The following table presents the c-axis Drude plasma energy and bulk modulus of 13 crystals of three elements, as calculated with PBEsol using the unnamed plane-wave code.

```
crystal   structure  c-axis Drude plasma energy (eV)  bulk modulus (GPa)
AlCuAg         P3m1                            8.134                 121
Zr2WN3        P-3m1                            6.873                 305
Ta2AlC          R3m                            2.398                 206
CuAgRu         P3m1                            4.964                 193
TaAl3Rh2       P4mm                            2.949                 180
AgAuSn2       P-3m1                            6.177                  80
SrRhAs     P6_3/mmc                            1.910                  81
TiAl2Ag       P-6m2                            2.058                 115
HfNbB2         R-3m                            5.935                 212
HfVN2           R3m                            2.959                 199
NiRhRu2        P3m1                            6.070                 295
InAuPd2        P3m1                            5.316                 142
LaHfN2         R-3m                            4.882                 198
```

Of all the entries, AlCuAg shows the highest c-axis Drude plasma energy (8.134 eV), while SrRhAs shows the lowest c-axis Drude plasma energy (1.910 eV). In the present set, the bulk modulus offers no clear indication of the c-axis Drude plasma energy.